Crystals of space group R3m compared by longitudinal speed of sound, elastic constant C13 and formation energy

Here are 12 crystals of space group R3m with their longitudinal speed of sound, elastic constant C13 and formation energy, all calculated with r2SCAN in the unnamed code.

| crystal | longitudinal speed of sound (km/s) | C13 (GPa) | formation energy (eV/atom) |
|---|---|---|---|
| TaVMoC2 | 6.8 | 212 | −0.4723 |
| TiNbMoC2 | 7.7 | 144 | −0.6378 |
| ScZnAlO4 | 8.1 | 134 | −3.0119 |
| ZnSiN2 | 8.2 | 91 | −0.6352 |
| MgGaInS4 | 5.2 | 63 | −0.9555 |
| ZnAlPSe | 5.8 | 41 | −0.7885 |
| MnInAsSe | 4.1 | 34 | −0.6088 |
| Cd2TeSe | 3.4 | 31 | −0.6455 |
| HgCdTe2 | 3.0 | 27 | −0.3794 |
| MgHgTe2 | 3.1 | 25 | −0.6195 |
| MgGaInSe4 | 3.6 | 22 | −0.8269 |
| Sn4Te3S5 | 3.5 | 19 | −0.3318 |

As a rule, though not a strict one, a crystal with a higher elastic constant C13 also has a higher longitudinal speed of sound. TaVMoC2 and ZnSiN2 go against this: TaVMoC2 has the higher elastic constant C13 (212 GPa against 91 GPa), yet its longitudinal speed of sound is lower, 6.8 km/s against 8.2 km/s. The crystals that contain tellurium (4 of them) have a mean elastic constant C13 of 26 GPa, the others one of 93 GPa. The elastic constant C13 ranges from 19 GPa for Sn4Te3S5 up to 212 GPa for TaVMoC2. Calculations of this kind cannot show that all of these crystals can be made. Some of them exist only on paper.